Band gaps for crystals that contain selenium

This page collects calculated band gaps for 10 crystals that contain selenium. The calculations used rev-vdW-DF2 as implemented in CP2K 2026.2. The geometries used here were relaxed with PBE in a separate step. Mean atomic masses come directly from the formulas, not from the calculations.

```
crystal,structure,mean atomic mass (u),band gap (eV)
GaCuSe2,I-42d,73,0.000
Ta2Se,P4/nmm,147,0.000
Zn6SnSe7,I4/mmm,76,0.000
Li4Tl2SeC,R-3m,66,0.000
PdSe2,Pa-3,88,0.000
SnPb6Se7,I4/mmm,137,0.227
Zn4Te3Se,P-43m,90,0.796
ZnSe,zinc blende,72,0.989
KSbSe2,P2/c,80,1.026
AgAuSe,Cmme,128,1.338
```

The band gap and the mean atomic mass show no clear relation in this table.